**Table of mean nearest-neighbour distance and work function for films that contain silver**

Below are mean nearest-neighbour distance and work function for 11 films that contain silver. Every value is a calculated result. The calculations used PBEsol and were run in VASP.

| crystal | crystal structure | film | mean nearest-neighbour distance (Å) | work function (eV) |
|---|---|---|---|---|
| Ag3CO2(101) | – | 8 Å, C at the surface | 2.02 | 5.2 |
| AgAu6(001) | C2/m | 12.7 Å | 2.79 | 5.1 |
| NiAg(110) | CsCl type | 8.5 Å | 2.56 | 4.8 |
| AlAg3(100) | Pmmn | 9.2 Å | 2.79 | 4.7 |
| Ni2Cu3Ag3(111) | – | 9 Å, Cu at the surface | 2.54 | 4.7 |
| AlCuAg(100) | C2/m | 13.1 Å | 2.64 | 4.6 |
| SrAg4Sb2(10-10) | R-3m | 6.8 Å | 2.81 | 4.3 |
| YAgSb2(100) | P4/nmm | 8.6 Å | 2.88 | 4.2 |
| CdAg(11-20) | WC type | 9.0 Å | 2.83 | 4.2 |
| MgCdAg(001) | – | 10 Å, Cd at the surface | 2.83 | 3.9 |
| HfTiAg(100) | I4mm | 7.7 Å | 2.79 | 3.6 |

For Ag3CO2(101), the work function is 5.2 eV. No other crystal in the table reaches this value. At the other end, HfTiAg(100) has the smallest work function, 3.6 eV. Crystals with a larger mean nearest-neighbour distance mostly have a smaller work function. The tendency does not hold for every pair. For AgAu6(001), the mean nearest-neighbour distance is larger than for Ni2Cu3Ag3(111) (2.79 Å and 2.54 Å), but the work function is larger (5.1 eV and 4.7 eV).